Calculations with PET-OMat-S in UPET supply the shear modulus, Poisson's ratio and longitudinal speed of sound of the 12 crystals that contain antimony shown below.

```
crystal        structure  shear modulus (GPa)  Poisson's ratio  longitudinal speed of sound (km/s)
SbAs3                 Pm                27.60           0.2258                               3.662
AlGa4Sb2As3          R3m                32.01           0.2436                               4.399
GaNi2Sb           Pmn2_1                34.04           0.3444                               4.157
Cu2SnSb            P-6m2                25.57           0.3460                               3.724
NiCuSbAs            P3m1                28.78           0.3678                               4.215
GdYPt2Sb2            R3m                46.70           0.2932                               4.003
In4SbP2N            Pmm2                27.43           0.2910                               4.158
Ga3In2Sb3As2          Cm                25.51           0.2590                               3.841
Cd3Sb2             Pn-3m                 2.45           0.4699                               2.683
Al6Sb3As2P          P3m1                32.26           0.2626                               5.185
Zn3Ga3Sb2AsS3         Cm                31.21           0.2549                               4.502
CuAgSb2            P-3m1                16.79           0.3765                               3.303
```

As a rule, the shear modulus and the longitudinal speed of sound rise together in this table, although individual crystals may depart from this. An exception is found in GdYPt2Sb2 and Zn3Ga3Sb2AsS3. The shear modulus of GdYPt2Sb2 is higher (46.70 GPa against 31.21 GPa), but its longitudinal speed of sound, at 4.003 km/s, is lower than that of Zn3Ga3Sb2AsS3, at 4.502 km/s. The same irregularity appears in the comparison of SbAs3 with Ga3In2Sb3As2. Here the shear modulus of SbAs3 (27.60 GPa) is higher than that of Ga3In2Sb3As2 (25.51 GPa), and yet the longitudinal speed of sound of SbAs3 is lower, 3.662 km/s against 3.841 km/s. Of the crystals listed, 6 contain arsenic. Their mean longitudinal speed of sound is 4.301 km/s, compared with 3.671 km/s for the others.